The table gives calculated values of the band gap and ionisation energy for 9 sheets that contain oxygen. The calculations were done in GPAW with HSE06@PBE. A separate method, r2SCAN+rVV10, was used to relax the crystal structures before these calculations were made.

\begin{tabular}{lrrr}
\hline
crystal & form & band gap (eV) & ionisation energy (eV) \\
\hline
B2O3 & 3 layers & 6.9 & 8.7 \\
SnPHO3 & single layer & 5.1 & 6.8 \\
MgH2O2 & 2 layers & 5.0 & 5.9 \\
HfSnO3 & single layer & 4.7 & 6.2 \\
NbSn2BiO6 & single layer & 3.9 & 6.1 \\
CdH2O2 & 2 layers & 3.6 & 5.6 \\
Hg2MoO4 & single layer & 3.5 & 7.7 \\
SnPbO2 & single layer & 3.4 & 5.3 \\
GeO & 2 layers & 2.3 & 5.5 \\
\hline
\end{tabular}

When the crystals are compared, those with a higher ionisation energy usually also show a larger band gap, though there may be exceptions. Hg2MoO4 and MgH2O2 go against this tendency. Hg2MoO4 has the higher ionisation energy of the two (7.7 eV against 5.9 eV), but its band gap (3.5 eV) is smaller than that of MgH2O2 (5.0 eV). Of the crystals in the table, B2O3 has the highest ionisation energy, at 8.7 eV, and SnPbO2 has the lowest ionisation energy, at 5.3 eV.